Computed outward shift of the neighbours, maximum shift of a host atom and maximum gap near the Fermi level for a set of oxygen vacancies

This table lists 8 oxygen vacancies together with their outward shift of the neighbours, maximum shift of a host atom and maximum gap near the Fermi level, each computed with PBEsol+D3(BJ) as implemented in SIESTA.

| crystal | crystal structure | defect | mean outward shift of neighbours (Å) | max. shift of a host atom (Å) | max. gap near the Fermi level (eV) |
|---|---|---|---|---|---|
| Li6PBrO5 | F-43m | O vacancy (6-fold site), cell of 51 atoms | 0.072 | 0.072 | 3.34 |
| Li2O | antifluorite | O vacancy, cell of 47 atoms | 0.057 | 0.057 | 2.65 |
| La2Sn2O7 | Fd-3m | O vacancy (next to 4 La), cell of 43 atoms | 0.010 | 0.047 | 2.39 |
| MgO | Pm-3n | O vacancy, cell of 23 atoms | -0.010 | 0.054 | 2.05 |
| Si3SnO8 | Cmmm | O vacancy (next to 3 Si), cell of 23 atoms | -0.021 | 0.103 | 2.17 |
| MgZnO2 | R3m | O vacancy (next to 3 Mg and 1 Zn), cell of 27 atoms | -0.093 | 0.297 | 2.10 |
| Zn5CdO6 | R3 | O vacancy (site 3 of 4), cell of 23 atoms | -0.212 | 0.364 | 1.30 |
| LiO | P6_3/mmc | O vacancy, cell of 31 atoms | -0.221 | 0.221 | 2.18 |

A larger outward shift of the neighbours is, for the most part, accompanied by a smaller maximum shift of a host atom. One exception is the O vacancy in Li6PBrO5 relative to the O vacancy in La2Sn2O7. The outward shift of the neighbours is 0.072 Å for the O vacancy in Li6PBrO5 and 0.010 Å for the O vacancy in La2Sn2O7, but the maximum shift of a host atom of the O vacancy in Li6PBrO5, 0.072 Å, is larger than the 0.047 Å of the O vacancy in La2Sn2O7.